For 9 crystals that contain palladium the table gives density of states near the Fermi level, minimum optical phonon frequency and elastic constant C11, each value calculated at the LDA level with GPAW.

| crystal | DOS within 0.2 eV of the Fermi level (states/eV per atom) | min. optical phonon at Γ (cm⁻¹) | C11 (GPa) |
|---|---|---|---|
| VPd (P4/mmm) | 0.90 | 173.29 | 464.11 |
| ScPd3 (Cu3Au type) | 0.71 | 143.69 | 252.27 |
| LuPd3 (Cu3Au type) | 0.63 | 120.69 | 237.55 |
| ScPd2Sn (Heusler) | 0.48 | 80.26 | 171.05 |
| Hg2Pd (P4/mmm) | 0.40 | 48.58 | 161.15 |
| BaPd2P2 (I4/mmm) | 0.39 | 57.67 | 174.69 |
| Ga2Pd (antifluorite) | 0.36 | 168.16 | 142.88 |
| MgAgPdSn (F-43m) | 0.25 | 85.83 | 123.31 |
| MgCuPdSn (F-43m) | 0.24 | 93.75 | 134.36 |

There is a tendency here: where the density of states near the Fermi level is higher, the elastic constant C11 is usually higher too. An exception is ScPd2Sn: its density of states near the Fermi level is higher than that of BaPd2P2 (0.48 states/eV per atom against 0.39 states/eV per atom), yet its elastic constant C11 is lower (171.05 GPa against 174.69 GPa).